We ran r2SCAN calculations in GPAW 26.7.0 for 17 crystals of space group P-4m2. The table shows the resulting effective electron mass and minimum direct gap. These calculations do not show whether all of these crystals can be made. Some exist only on paper.

<table>
<tr><th>crystal</th><th>electron mass (mₑ)</th><th>minimum direct gap (eV)</th></tr>
<tr><td>ZnCdO2</td><td>0.08</td><td>0.341</td></tr>
<tr><td>GePbC2</td><td>0.07</td><td>0.564</td></tr>
<tr><td>Hf2NiPtGe2</td><td>0.67</td><td>0.748</td></tr>
<tr><td>GaBAs2</td><td>0.25</td><td>0.962</td></tr>
<tr><td>NaHfCuN2</td><td>0.30</td><td>1.115</td></tr>
<tr><td>ZnCdSe2</td><td>0.11</td><td>1.303</td></tr>
<tr><td>RbCaScN2</td><td>0.44</td><td>1.476</td></tr>
<tr><td>CdPbS2</td><td>0.38</td><td>1.652</td></tr>
<tr><td>YGaN2</td><td>0.23</td><td>2.151</td></tr>
<tr><td>RbScZnN2</td><td>0.30</td><td>2.284</td></tr>
<tr><td>RbMgScN2</td><td>0.41</td><td>2.587</td></tr>
<tr><td>Hf3TiO8</td><td>1.43</td><td>2.750</td></tr>
<tr><td>LaTaO4</td><td>0.85</td><td>3.109</td></tr>
<tr><td>HfSiO4</td><td>0.37</td><td>3.340</td></tr>
<tr><td>AlBN2</td><td>0.42</td><td>3.650</td></tr>
<tr><td>Si3SnO8</td><td>0.76</td><td>4.379</td></tr>
<tr><td>Zr3HfO8</td><td>0.89</td><td>4.751</td></tr>
</table>

As a rule, a larger minimum direct gap comes with a larger effective electron mass. There may be exceptions. Take RbScZnN2 and Hf2NiPtGe2. The minimum direct gap of RbScZnN2 is larger (2.284 eV vs. 0.748 eV), but its effective electron mass is smaller (0.30 mₑ vs. 0.67 mₑ). This goes against the trend. Of all crystals in the table, Hf3TiO8 has the largest effective electron mass (1.43 mₑ). GePbC2 has the smallest effective electron mass (0.07 mₑ).